# Maximum zone-centre phonon frequencies without LO shift of crystals of space group Pmm2

Below you'll find the maximum zone-centre phonon frequencies without LO shift of 10 crystals of space group Pmm2. Everything was calculated in UPET at the PET-OMat-S level. Just to be clear, the mean atomic mass comes from the formula, not from the calculations.

```
crystal	max. phonon at Γ, no LO shift (cm⁻¹)	mean atomic mass (u)
Ga2B2AsN3	980	35
Ti3NbSi4	406	44
Zr3HfO8	685	48
TiTaV2Si4	425	55
Al2In4As3P3	386	69
Al2Cu3Ag3	274	71
CoCuAg2	203	85
In4SbAs2P	285	95
Cu3Ag3SnBi	174	105
Fe2CoPt2Ir3	214	142
```

Crystals with a higher maximum zone-centre phonon frequency without LO shift mostly have a lower mean atomic mass. It doesn't hold for Zr3HfO8 compared with Ti3NbSi4. Its maximum zone-centre phonon frequency without LO shift is higher (685 cm⁻¹ against 406 cm⁻¹), yet its mean atomic mass, at 48 u, is higher than that of Ti3NbSi4, at 44 u. Take the 3 crystals that contain copper: mean maximum zone-centre phonon frequency without LO shift 217 cm⁻¹. The others: mean maximum zone-centre phonon frequency without LO shift 483 cm⁻¹.